On the band gap and ionisation energy of films with (100) faces

Calculations with PBE in GPAW provide the band gap and ionisation energy of 14 films with (100) faces, which are set out in the table below.

| crystal | crystal structure | film | band gap (eV) | ionisation energy (eV) |
|---|---|---|---|---|
| CaTa2O6(100) | P4_2/mnm | 9.8 Å | 3.0 | 7.528 |
| HfTiO4(100) | Pmma | 3.9 Å | 2.8 | 7.108 |
| SiGeN2O(100) | P2_1 | 14.5 Å | 2.8 | 6.782 |
| BaBrCl(100) | P4/nmm | 9.9 Å | 4.7 | 6.745 |
| Li3AgBrCl3(100) | I4mm | 7.8 Å | 2.8 | 5.929 |
| ZrSiO4(100) | I-4m2 | 7.5 Å | 3.1 | 5.800 |
| Ga2AsP(100) | Pmn2_1 | 5.9 Å | 0.5 | 5.228 |
| Hg5Te3Se2(100) | Imm2 | 6.9 Å | 0.7 | 5.124 |
| In2AsN(100) | Pmn2_1 | 7.8 Å | 0.7 | 5.118 |
| Al2GaSbAs2(100) | I-4m2 | 4.2 Å | 1.2 | 5.095 |
| Si3Ge2(100) | C2/m | 5.7 Å, H-capped | 1.6 | 4.928 |
| TaIrSi2(100) | Pmn2_1 | 4.1 Å | 0.2 | 4.764 |
| In3SbAsP(100) | Imm2 | 8.9 Å | 0.6 | 4.696 |
| SnPb4Te4Se(100) | Imm2 | 9.1 Å | 0.7 | 4.525 |

- In most cases, a crystal whose band gap is larger than that of another also has the higher ionisation energy of the two, though some pairs depart from this pattern.
- The comparison between Si3Ge2(100) and Ga2AsP(100) does not fit this picture. The band gap of Si3Ge2(100) is 1.6 eV, larger than the 0.5 eV of Ga2AsP(100), but the ionisation energy of Si3Ge2(100) is lower, at 4.928 eV compared with 5.228 eV.
- A further exception is found for ZrSiO4(100) and HfTiO4(100). Of the two, ZrSiO4(100) has the larger band gap (3.1 eV against 2.8 eV), yet its ionisation energy of 5.800 eV is lower than the 7.108 eV of HfTiO4(100).
- Taken as a group, the 4 crystals that contain oxygen show a mean ionisation energy of 6.804 eV, compared with 5.215 eV for the others.